Computed longitudinal speed of sound, formation energy and bulk modulus for crystals of space group P1

Here are the longitudinal speed of sound, formation energy and bulk modulus of 17 crystals of space group P1, as obtained from SevenNet-l3i5 calculations with SevenNet.

| crystal | longitudinal speed of sound (km/s) | formation energy (eV/atom) | bulk modulus (GPa) |
|---|---|---|---|
| YScIn2N4 | 6.47 | −0.77 | 164.95 |
| Cd4SiGe3As4P4 | 4.30 | −0.12 | 58.91 |
| ZrHfTi2N4O2 | 6.94 | −2.02 | 200.88 |
| La9Pd2Pt4 | 2.55 | −0.89 | 49.64 |
| Al2Ga4PN5 | 6.98 | −0.59 | 140.71 |
| TiGe2S2O4 | 3.86 | −1.49 | 25.10 |
| Al3GaPb2O8 | 4.43 | −2.29 | 62.39 |
| La2YScBe4O10 | 5.74 | −3.08 | 83.59 |
| MgZnCdO3 | 5.52 | −1.68 | 109.72 |
| Na3LiB4O8 | 5.79 | −2.27 | 41.89 |
| Li4Al3GaO8 | 7.30 | −2.57 | 89.17 |
| Si4GeSnN8 | 8.87 | −0.58 | 214.35 |
| Mg4Si2GeSnO12 | 6.16 | −2.38 | 86.07 |
| Mg2Zn4CdSnO8 | 5.01 | −1.58 | 100.96 |
| LuYSiGeO7 | 6.23 | −2.93 | 133.43 |
| Ga2CuAgTe2SeS | 3.64 | −0.37 | 49.14 |
| La9Pd5Pt | 2.56 | −0.73 | 44.74 |

Si4GeSnN8 has the highest bulk modulus in the table at 214.35 GPa, and TiGe2S2O4 the lowest bulk modulus at 25.10 GPa. There is a tendency for the bulk modulus to be higher where the longitudinal speed of sound is higher. The trend breaks for Na3LiB4O8 and Cd4SiGe3As4P4. Although Na3LiB4O8 has the higher longitudinal speed of sound of the two (5.79 km/s and 4.30 km/s), its bulk modulus is lower, at 41.89 GPa against 58.91 GPa. Of these crystals, 4 contain nitrogen. Their mean bulk modulus is 180.22 GPa, while the others have a mean of 71.90 GPa.